Below are 15 crystals of space group P-6m2 that contain hydrogen with their density and mean nearest-neighbour distance. All values come from PBEsol calculations run in VASP 6.6.1.

| crystal | density (g/cm³) | mean nearest-neighbour distance (Å) |
|---|---|---|
| KCdHCO3 | 3.8 | 1.658 |
| RbCdHCO3 | 4.3 | 1.693 |
| CsCdHCO3 | 4.7 | 1.744 |
| KZnInH6 | 2.8 | 1.804 |
| VAlHN2 | 4.0 | 1.822 |
| VGeH | 6.7 | 2.075 |
| V4GeSn3H4 | 7.4 | 2.131 |
| VSnH | 7.7 | 2.168 |
| KCaLuH6 | 4.2 | 2.229 |
| Zn2PH | 4.3 | 2.289 |
| CaScGeH | 3.5 | 2.366 |
| SrScGeH | 4.2 | 2.435 |
| CaYGeH | 3.9 | 2.478 |
| BaScGeH | 4.9 | 2.501 |
| BaYSiH | 4.4 | 2.588 |

The mean nearest-neighbour distance varies without a clear pattern when the crystals are ordered by density. Replacing the element by the next one down its group raises the mean nearest-neighbour distance every time: KCdHCO3 1.658 Å, RbCdHCO3 1.693 Å, CsCdHCO3 1.744 Å.